The 6 crystals that contain calcium in the table below were calculated with GAM in VASP, and for each we give the density, minimum direct gap and formation energy.

```
crystal            density (g/cm³)  minimum direct gap (eV)  formation energy (eV/atom)
SrCa2Te3 (P-3m1)               4.2                      2.6                      -1.278
SrCa2Se3 (P-3m1)               3.8                      2.9                      -1.637
SrCa2S3 (P-3m1)                2.9                      3.3                      -1.820
CaSnO3 (I4/mcm)                5.2                      2.1                      -1.948
BaCaSnO4 (Cmc2_1)              5.4                      2.6                      -2.067
CaHF (P4/nmm)                  2.4                      2.8                      -2.115
```

The density ranges from 2.4 g/cm³ for CaHF to 5.4 g/cm³ for BaCaSnO4. Crystals with a higher density tend to have a smaller minimum direct gap, though not necessarily without exceptions. Compare SrCa2Se3 and CaHF. SrCa2Se3 has the higher density, 3.8 g/cm³ against 2.4 g/cm³, yet the minimum direct gap of SrCa2Se3, at 2.9 eV, is larger than the 2.8 eV of CaHF.